Calculated values of net spin moment per atom and band gap on the k-point mesh for 12 crystals of space group C2/c follow. Method: r2SCAN. Program: VASP. The crystal structures were relaxed beforehand with PBE+U. Gaps under 0.1 eV are given as zero. Unlike the other columns, the mean atomic mass comes from the formula alone.

```
crystal     net moment per atom (μB)  mean atomic mass (u)  gap on the k-point mesh (eV)
MnTlO2F2                       0.667                  54.9                          1.07
CaCoSn2O6                      0.300                  43.2                          0.71
NaCo2AgO3                      0.000                  42.4                          0.17
NiSnF4                         0.000                  42.2                          2.64
ScMnWO6                        0.445                  42.2                          1.07
LiNi2PbF9                      0.221                  38.7                          0.00
Ca3MnInO6                      0.364                  35.1                          0.89
KVCuO3                         0.166                  33.6                          1.46
Mg2Nb2MnO8                     0.000                  32.1                          2.38
LiCoGe2O6                      0.000                  30.7                          0.84
MnPdP2O7                       0.454                  30.5                          1.36
VNiF5                          0.572                  29.2                          0.92
```

No clear link between net spin moment per atom and band gap on the k-point mesh appears here. Averaged over the 3 crystals that contain cobalt, the net spin moment per atom is 0.100 μB. Over the others it is 0.321 μB.